## Computed densities of states near the Fermi level of selected crystals that contain copper

This table gives the densities of states near the Fermi level of 12 crystals that contain copper, as obtained from LDA calculations carried out in SIESTA 5.4.2. We did not relax the structures again. They had already been relaxed with PBEsol. No calculation is needed for the mean atomic mass, which follows from the formula.

| crystal | structure | mean atomic mass (u) | DOS within 0.2 eV of the Fermi level (states/eV per atom) |
|---|---|---|---|
| ZnCu2SnO4 | P-3m1 | 46.9 | 0.6 |
| AlNiCu | I4mm | 49.7 | 0.4 |
| AlCoCu | half-Heusler | 49.8 | 0.8 |
| Al3InCu2 | Fmm2 | 53.8 | 0.3 |
| BaSrCuO3 | Imm2 | 56.1 | 0.1 |
| Co7Cu | P4/mmm | 59.5 | 1.2 |
| NiCu3Ru | I4mm | 70.1 | 1.0 |
| SrNiCuAs2 | I-4m2 | 71.9 | 0.4 |
| Ni2CuW | Heusler | 91.2 | 0.9 |
| CuAgSn | I4/mmm | 96.7 | 0.3 |
| Ti2CuW2 | Cm | 105.4 | 1.0 |
| CuAuSn2 | Pnnm | 124.5 | 0.3 |

The density of states near the Fermi level ranges from 0.1 states/eV per atom for BaSrCuO3 to 1.2 states/eV per atom for Co7Cu. Knowing the mean atomic mass of a crystal in this set tells one little about its density of states near the Fermi level.